Mean nearest-neighbour distance and density for a set of crystals of space group Cmc2_1

This file holds mean nearest-neighbour distance and density for 9 crystals of space group Cmc2_1. The values come from SevenNet-0 calculations run in SevenNet. The mean atomic mass is given by the formula of each crystal. It is not a result of the calculations.

<table>
<tr><th>crystal</th><th>mean nearest-neighbour distance (Å)</th><th>mean atomic mass (u)</th><th>density (g/cm³)</th></tr>
<tr><td>NiPt3Si4</td><td>2.390</td><td>95</td><td>10.711</td></tr>
<tr><td>Cs2PbO3</td><td>2.444</td><td>87</td><td>6.086</td></tr>
<tr><td>Zn2CdO3</td><td>2.034</td><td>49</td><td>5.847</td></tr>
<tr><td>Rb2PbO3</td><td>2.378</td><td>71</td><td>5.509</td></tr>
<tr><td>BaZnF4</td><td>2.145</td><td>46</td><td>4.897</td></tr>
<tr><td>Y3AlO6</td><td>2.004</td><td>39</td><td>4.824</td></tr>
<tr><td>K2PbO3</td><td>2.325</td><td>56</td><td>4.729</td></tr>
<tr><td>Mg2SbN3</td><td>2.033</td><td>35</td><td>4.198</td></tr>
<tr><td>SrMgCl4</td><td>2.585</td><td>42</td><td>2.707</td></tr>
</table>

NiPt3Si4 has the highest density in the table, 10.711 g/cm³. SrMgCl4 has the lowest density, 2.707 g/cm³. The table shows a trend. Where the mean atomic mass is higher, the density is mostly higher. K2PbO3 is an exception. Its mean atomic mass is higher than that of BaZnF4 (56 u against 46 u). Yet its density is lower: 4.729 g/cm³ against 4.897 g/cm³. K2PbO3 has heavier atoms than BaZnF4, but a lower density. The atoms in K2PbO3 are spread over more space: 19.5 Å³ per atom, compared with 15.8 Å³. That accounts for the difference. Series with one element going down a group: K2PbO3 4.729 g/cm³, Rb2PbO3 5.509 g/cm³, Cs2PbO3 6.086 g/cm³. Each step gives a higher value of density.